**Table: mean nearest-neighbour distance, density and formation energy for crystals that contain tin**

Here are the calculated mean nearest-neighbour distance, density and formation energy for 13 crystals that contain tin, obtained with optB88-vdW in CP2K.

```
crystal,structure,mean nearest-neighbour distance (Å),density (g/cm³),formation energy (eV/atom)
CsSnICl2,P4/mmm,3.1200,3.717,-1.5202
TiSn2S6,P-3m1,2.5641,3.955,-0.8006
Cs2SnBr5Cl,I4mm,2.9001,4.308,-1.6507
NbSnS4,P-3m1,2.5582,4.348,-0.8028
SnS,Pnma,2.6893,4.693,-0.6204
SnSeS,P2_1/m,2.6810,4.979,-0.3839
HfSnSe2S2,P3m1,2.6582,5.779,-1.0073
SnSb2Te4,R-3m,3.1359,5.975,-0.1786
Sn4PbSe5,I4/mmm,3.0528,6.121,-0.5017
ZnIn4SnN6,Cm,2.1176,6.455,-0.0378
WSnTe4,Imma,2.8096,6.677,-0.0071
SnPbSe2,R-3m,3.0932,6.699,-0.5508
Zn2Ru4GeSn,P4/mmm,2.6578,10.141,0.1220
```

The formation energy is highest for Zn2Ru4GeSn (0.1220 eV/atom) and lowest for Cs2SnBr5Cl (−1.6507 eV/atom). As a tendency, a higher density goes with a higher formation energy. Compare SnPbSe2 with SnSb2Te4: density 6.699 g/cm³ against 5.975 g/cm³, formation energy −0.5508 eV/atom against −0.1786 eV/atom. The density of SnPbSe2 is higher, and still its formation energy is lower. Close in density (4.308 g/cm³ for Cs2SnBr5Cl, 4.348 g/cm³ for NbSnS4), the two differ clearly in formation energy: −1.6507 eV/atom and −0.8028 eV/atom.